**Band gap, mean nearest-neighbour distance and ionisation energy of films that contain scandium**

Each row of the table is one of 11 films that contain scandium, and the columns give its band gap, mean nearest-neighbour distance and ionisation energy. The numbers were calculated in VASP 6.6.1 with PBEsol.

| crystal | crystal structure | film | band gap (eV) | mean nearest-neighbour distance (Å) | ionisation energy (eV) |
|---|---|---|---|---|---|
| Sc2Si2O7(110) | C2/m | 10.2 Å | 4.20 | 1.7121 | 7.237 |
| ScGaO3(100) | C2/m | 18.8 Å | 3.49 | 1.8859 | 6.483 |
| Sc2O3(10-11) | R-3c | 8.8 Å | 3.53 | 1.9901 | 5.679 |
| ScAl3N4(010) | Cm | 8.0 Å | 2.48 | 1.8697 | 4.965 |
| Sc2GeTe3Se(010) | Imm2 | 8.7 Å | 0.25 | 2.6945 | 4.489 |
| YSc3InN5(010) | Imm2 | 4.6 Å | 1.00 | 2.1759 | 3.762 |
| YSc2InN4(100) | I-4m2 | 9.3 Å | 0.98 | 2.2114 | 3.760 |
| ScAlN2(001) | I4_1/amd | 4.2 Å | 1.08 | 2.0467 | 3.676 |
| YScIn2N4(010) | – | 9 Å, Y at the surface | 1.39 | 2.2545 | 3.531 |
| Sc2AlN3(001) | Immm | 9.2 Å | 0.82 | 2.0509 | 3.311 |
| ScBN2(11-20) | P3m1 | 6.1 Å | 1.21 | 1.6146 | 2.758 |

Of the crystals listed, Sc2GeTe3Se(010) has the largest mean nearest-neighbour distance (2.6945 Å) and ScBN2(11-20) the smallest (1.6146 Å). The mean nearest-neighbour distance and the band gap mostly move in opposite directions: a larger mean nearest-neighbour distance usually comes with a smaller band gap. Compare Sc2O3(10-11) with ScBN2(11-20). Although Sc2O3(10-11) has the larger mean nearest-neighbour distance (1.9901 Å, against 1.6146 Å), its band gap of 3.53 eV is larger than the 1.21 eV of ScBN2(11-20).